## Crystals with the wurtzite structure: calculated volume per atom and density

The table lists the volume per atom and density of 9 crystals with the wurtzite structure, calculated with PBEsol+D3 in GPAW 26.7.0. Only the chemical formula is needed for the mean atomic mass, so it is not a result of the calculations.

\begin{tabular}{lrrr}
\hline
crystal & volume per atom (Å³) & mean atomic mass (u) & density (g/cm³) \\
\hline
MgS & 22.1 & 28.18 & 2.12 \\
InP & 24.8 & 72.90 & 4.88 \\
GaN & 11.7 & 41.87 & 5.96 \\
ZnO & 11.7 & 40.69 & 5.79 \\
BN & 5.8 & 12.41 & 3.54 \\
CdS & 23.9 & 72.23 & 5.01 \\
CdSe & 27.1 & 95.69 & 5.86 \\
ZnS & 18.7 & 48.72 & 4.32 \\
SiC & 10.3 & 20.05 & 3.23 \\
\hline
\end{tabular}

- In this set, BN has the smallest volume per atom, 5.8 Å³, and CdSe the largest, 27.1 Å³.
- The volume per atom and the mean atomic mass tend to rise together: a larger volume per atom usually comes with a higher mean atomic mass.
- MgS and GaN run against this tendency. The volume per atom is 22.1 Å³ for MgS and 11.7 Å³ for GaN, but the mean atomic mass of MgS, 28.18 u, is lower than that of GaN, 41.87 u.